### Table of formation energy and shear modulus: crystals of space group Pm-3m

For 7 crystals of space group Pm-3m we have calculated the formation energy and shear modulus with PBEsol, and the runs were done in VASP 6.6.1. The results are tabulated below.

\begin{tabular}{lrr}
\hline
crystal & formation energy (eV/atom) & shear modulus (GPa) \\
\hline
Fe3NiN & -0.116 & 74.5 \\
Al4P3N & -0.244 & 72.6 \\
Yb3SnO & -1.944 & 60.6 \\
K4ClF3 & -2.444 & 14.4 \\
Rb4ClF3 & -2.414 & 11.8 \\
Cs4HF3 & -2.052 & 10.3 \\
Cs4ClF3 & -2.424 & 8.9 \\
\hline
\end{tabular}

Formation energy runs from -2.444 eV/atom for K4ClF3 up to -0.116 eV/atom for Fe3NiN. Formation energy and shear modulus broadly go together here: a higher formation energy usually comes with a higher shear modulus.

Compare Cs4HF3 and K4ClF3. Although Cs4HF3 has the higher formation energy (-2.052 eV/atom, with -2.444 eV/atom for K4ClF3), its shear modulus is lower, at 10.3 GPa against 14.4 GPa. The 4 crystals that contain fluorine have a mean formation energy of -2.333 eV/atom, against -0.768 eV/atom for the others. The formation energy shows no steady trend down the group in K4ClF3 -2.444 eV/atom, Rb4ClF3 -2.414 eV/atom, Cs4ClF3 -2.424 eV/atom, although the rest of the formula stays the same.